Crystals of space group Cm that contain phosphorus: calculated effective hole mass, minimum direct gap and formation energy

This memo covers 9 crystals of space group Cm that contain phosphorus. Their effective hole mass, minimum direct gap and formation energy come from PBE+D3(BJ) calculations run in VASP and are given in the table that follows.

| crystal | hole mass (mₑ) | minimum direct gap (eV) | formation energy (eV/atom) |
|---|---|---|---|
| Si2AsP | 0.5 | 0.8 | -0.09 |
| AlB7P2N6 | 0.4 | 0.9 | -0.50 |
| Si3Ge3As2P4 | 0.3 | 0.5 | -0.05 |
| SiGeP2 | 0.3 | 0.4 | -0.07 |
| NbPS4 | 0.7 | 0.6 | -0.61 |
| Sb2AsPS6 | 0.8 | 1.5 | -0.25 |
| Cd2SbPS6 | 0.8 | 1.5 | -0.37 |
| SiGe5AsP5 | 0.3 | 0.4 | -0.03 |
| GaAsP2 | 0.3 | 0.6 | -0.03 |

Group the rows into the 5 crystals that contain arsenic and the rest. The first group has a mean formation energy of -0.09 eV/atom, the second a mean of -0.39 eV/atom. Sorting by effective hole mass and by formation energy gives broadly opposite orders, since crystals with a larger effective hole mass tend to have a lower formation energy. When Sb2AsPS6 and AlB7P2N6 are compared, the tendency is reversed: Sb2AsPS6 has the larger effective hole mass, 0.8 mₑ against 0.4 mₑ, yet its formation energy is higher, -0.25 eV/atom against -0.50 eV/atom.